For 20 crystals that contain aluminium, we calculated the mean nearest-neighbour distance and formation energy with SevenNet-0, using SevenNet, and collect the results in the following table.

```
crystal             mean nearest-neighbour distance (Å)  formation energy (eV/atom)
TiAlRu2 (P4/mmm)                                  2.631                     -0.8196
MnAl4Ag (I4/mmm)                                  2.551                     -0.0620
Ga3AlN4 (Cm)                                      1.934                     -0.7539
YAl3Te4 (I422)                                    2.865                     -0.4468
YSc2AlO6 (R-3)                                    2.012                     -3.3250
AlGa2In3Sb6 (C222)                                2.755                     -0.1312
AlAuTe2 (P3m1)                                    2.663                     -0.3004
Na2LiAlF6 (Fm-3m)                                 2.019                     -3.1248
AlCu (P4/nmm)                                     2.533                     -0.1912
NbAlC (P4/nmm)                                    2.048                     -0.3127
GaAlN2 (Cm)                                       1.917                     -0.9917
Al2O3 (C2/m)                                      1.803                     -3.0373
AlIn2Sb3 (P3m1)                                   2.783                     -0.1291
Al3GaAsP3 (Cm)                                    2.390                     -0.5567
AlSb (rock salt)                                  2.875                     -0.0107
Ti4Al2CN (P-3m1)                                  2.286                     -1.0011
CeAl2PbO6 (R32)                                   2.017                     -2.6676
PrAl2Au2 (P4/nmm)                                 2.733                     -0.7535
ScAlGaInN4 (P2/m)                                 2.163                     -0.6787
K2LiAlF6 (Fm-3m)                                  2.071                     -3.2006
```

Of all entries, AlSb shows the highest formation energy, at -0.0107 eV/atom, while YSc2AlO6 shows the lowest formation energy, at -3.3250 eV/atom. Looking down the table, one sees that the mean nearest-neighbour distance mostly follows the formation energy: crystals with a higher formation energy usually have a larger mean nearest-neighbour distance. The trend does not hold for MnAl4Ag and YAl3Te4. Although MnAl4Ag has the higher formation energy of the two (-0.0620 eV/atom against -0.4468 eV/atom), its mean nearest-neighbour distance is smaller than that of YAl3Te4 (2.551 Å against 2.865 Å). The 3 crystals that contain oxygen have a mean formation energy of -3.0100 eV/atom, compared with -0.7920 eV/atom for the remaining crystals.